Calculated formation energy, minimum direct gap, effective hole mass and effective electron mass of crystals that contain scandium

The table lists the formation energy, minimum direct gap, effective hole mass and effective electron mass of 12 crystals that contain scandium, calculated with PBEsol in VASP.

| crystal | structure | formation energy (eV/atom) | minimum direct gap (eV) | hole mass (mₑ) | electron mass (mₑ) |
|---|---|---|---|---|---|
| Sc2AlInN4 | Cmmm | -1.2439 | 0.8 | 0.292 | 0.3 |
| Sc6GaInN8 | C2/m | -1.5255 | 0.5 | 0.328 | 0.3 |
| ScGa3C3 | P6_3/mmc | 0.0498 | 1.5 | 0.341 | 0.5 |
| ScGaIn2N4 | Pm | -0.5598 | 1.0 | 0.395 | 0.2 |
| YSc2InN4 | R-3m | -1.4363 | 1.5 | 0.405 | 0.4 |
| YSc2Al3N6 | Amm2 | -1.4644 | 0.9 | 0.471 | 0.4 |
| Y2Sc2GaN5 | Cm | -1.5160 | 1.1 | 0.623 | 0.3 |
| Sc5AlIn2N8 | P2 | -1.3729 | 1.3 | 0.652 | 0.5 |
| KScSn2O6 | P4/mmm | -1.9361 | 2.2 | 1.464 | 0.2 |
| Ba2Sc4ZrHfO12 | Pm | -3.3955 | 3.6 | 1.512 | 1.4 |
| Sc4ZnAs4S | R3m | -0.7820 | 1.1 | 2.021 | 3.3 |
| ScInO3 | Cm | -2.5747 | 2.8 | 2.977 | 0.4 |

Crystals with a larger minimum direct gap tend to have a larger effective hole mass as well, though not without exception. An exception can be seen in ScGa3C3 and YSc2Al3N6. With a minimum direct gap of 1.5 eV against 0.9 eV, ScGa3C3 has the larger minimum direct gap, and still its effective hole mass is smaller: 0.341 mₑ against 0.471 mₑ for YSc2Al3N6.

The minimum direct gap ranges from 0.5 eV for Sc6GaInN8 to 3.6 eV for Ba2Sc4ZrHfO12. If we take only the 3 crystals that contain oxygen, the mean minimum direct gap is 2.9 eV. The crystals outside this group give a mean of 1.1 eV.